Comparing hydrogen interstitials by maximum shift of a host atom and defect formation energy

Here we look at 15 hydrogen interstitials. For each one, the table gives the maximum shift of a host atom and defect formation energy as calculated with PBE using GPAW.

```
crystal    crystal structure                            defect  max. shift of a host atom (Å)  defect formation energy (eV)
LiBeAs                P4/nmm  H interstitial, cell of 49 atoms                           0.27                           1.6
Ge                  P4_32_12  H interstitial, cell of 25 atoms                           0.62                           0.9
InP              zinc blende  H interstitial, cell of 33 atoms                           0.47                           1.7
SiO2                P4_12_12  H interstitial, cell of 25 atoms                           0.04                           2.5
GeSnO4                  Cmmm  H interstitial, cell of 25 atoms                           0.24                           0.6
Si10GeSn                  Cm  H interstitial, cell of 25 atoms                           0.54                           1.2
LaB6                   Pm-3m  H interstitial, cell of 29 atoms                           0.03                           1.4
Bi3As5                   R3m  H interstitial, cell of 33 atoms                           0.45                           0.9
Si7SnC8                   Pm  H interstitial, cell of 33 atoms                           0.19                           2.7
TaSiC2                  P3m1  H interstitial, cell of 33 atoms                           0.05                          -0.1
La2TiBiO6                 R3  H interstitial, cell of 31 atoms                           0.51                          -0.2
SiC                   P6_3mc  H interstitial, cell of 49 atoms                           0.15                           3.0
SiGe                    C2/m  H interstitial, cell of 37 atoms                           0.44                           1.4
Li                       hcp  H interstitial, cell of 49 atoms                           0.12                          -0.5
SrLi4               P6_3/mmc  H interstitial, cell of 31 atoms                           0.39                          -0.6
```

Comparing defect formation energy and maximum shift of a host atom in this table, no clear relation between the two appears. Among these crystals, the H interstitial in SiC has the highest defect formation energy (3.0 eV). The lowest value, -0.6 eV, is found for the H interstitial in SrLi4. Splitting the table into two groups helps. Those that contain lithium, 3 crystals in all, average 0.2 eV in defect formation energy, compared with 1.3 eV for the rest. Keep in mind that the defects are neutral and that their energies are given for exchange of atoms with the pure elements.